Table of formation energy, mean nearest-neighbour distance and density, crystals that contain thallium

Calculated values (PBE+D3, CP2K 2026.2) of the formation energy, mean nearest-neighbour distance and density are tabulated for 8 crystals that contain thallium.

```
crystal	formation energy (eV/atom)	mean nearest-neighbour distance (Å)	density (g/cm³)
NaTlSb2S4 (C2/m)	-0.6056	2.727	5.0
Sr2InTlHg4 (R-3m)	-0.4359	3.272	9.8
BaTl2 (P6/mmm)	-0.3912	3.343	8.6
NaTlSb2Te4 (C2/m)	-0.3804	3.118	6.2
GaTlTeSe (P-6m2)	-0.2930	2.665	6.3
AlTlAsP (P3m1)	-0.1418	2.507	5.5
TlHg3O2 (Pmma)	-0.0613	2.286	9.6
MgTl2N2 (R-3m)	0.2369	2.348	9.5
```

Crystals with a higher formation energy mostly have a smaller mean nearest-neighbour distance. An exception is BaTl2: its formation energy is higher than that of NaTlSb2S4 (-0.3912 eV/atom against -0.6056 eV/atom), yet its mean nearest-neighbour distance is larger (3.343 Å against 2.727 Å). BaTl2 has the largest mean nearest-neighbour distance (3.343 Å) and TlHg3O2 the smallest mean nearest-neighbour distance (2.286 Å).